Films with (100) faces: work function and surface energy

Each row of the table belongs to one of 10 films with (100) faces and shows its work function and surface energy, as the unnamed code calculates them with r2SCAN.

```
crystal        crystal structure    film  work function (eV)  surface energy (J/m²)
PdSe2(100)                  Pa-3  12.6 Å                5.04                   0.27
SrCu2Sb2(100)             P4/nmm   6.8 Å                4.14                   0.64
LaPd2Sb2(100)             P4/nmm   7.0 Å                4.13                   0.84
Ba2IrO4(100)              I4/mmm   4.0 Å                2.61                   0.86
SrCu2O3(100)                Cmmm   5.9 Å                3.97                   1.03
Ti2In5(100)               P4/mbm   5.0 Å                3.94                   1.24
AlCuAg(100)                 Imm2   4.5 Å                4.31                   1.42
Al2NiPt(100)              I4/mmm  10.4 Å                4.82                   1.46
WMoSi4(100)                 C2/m  15.6 Å                4.59                   2.57
Ti2N(100)                 rutile  14.9 Å                3.46                   3.03
```

The work function ranges from 2.61 eV for Ba2IrO4(100) to 5.04 eV for PdSe2(100). Across the table, the work function and the surface energy vary without any evident connection.